Crystals of space group Pm-3m compared by mean nearest-neighbour distance, Young's modulus, bulk modulus and Debye temperature

Here we turn to 8 crystals of space group Pm-3m. Their mean nearest-neighbour distance, Young's modulus, bulk modulus and Debye temperature, as calculated with PET-OMAD-S in UPET 0.3.1, are listed in the table that follows.

```
crystal,mean nearest-neighbour distance (Å),Young's modulus (GPa),bulk modulus (GPa),elastic Debye temperature (K)
La3InN,2.7590,80.4,66.3,237.4
Sn4AsP3,2.7819,102.2,76.3,303.0
SrCd3O4,2.4027,146.2,123.8,383.4
Sc3ZrN4,2.2416,405.9,206.7,843.5
Cs3KF4,2.9167,30.4,24.5,188.2
Ba3SrCl8,3.0556,27.8,32.6,182.3
Sc3HfN4,2.2321,412.9,205.6,743.8
Sc3TiN4,2.1947,440.7,234.1,941.3
```

The table suggests that the Debye temperature generally follows the Young's modulus: crystals whose Young's modulus is higher mostly have a Debye temperature that is higher too. Looking closely, Sc3HfN4 and Sc3ZrN4 do not fit the pattern. The Young's modulus is 412.9 GPa for Sc3HfN4 and 405.9 GPa for Sc3ZrN4, while the Debye temperature is 743.8 K for Sc3HfN4 and 843.5 K for Sc3ZrN4, so the Debye temperature of Sc3HfN4 is lower. If we separate out the 3 crystals that contain scandium, their mean Debye temperature comes to 842.9 K, compared with 258.9 K for the others. Along Sc3TiN4 941.3 K, Sc3ZrN4 843.5 K, Sc3HfN4 743.8 K, where only one element changes and it descends its group, the Debye temperature decreases at every step. In the table, Sc3TiN4 has the highest Debye temperature and Ba3SrCl8 the lowest, with values of 941.3 K and 182.3 K respectively.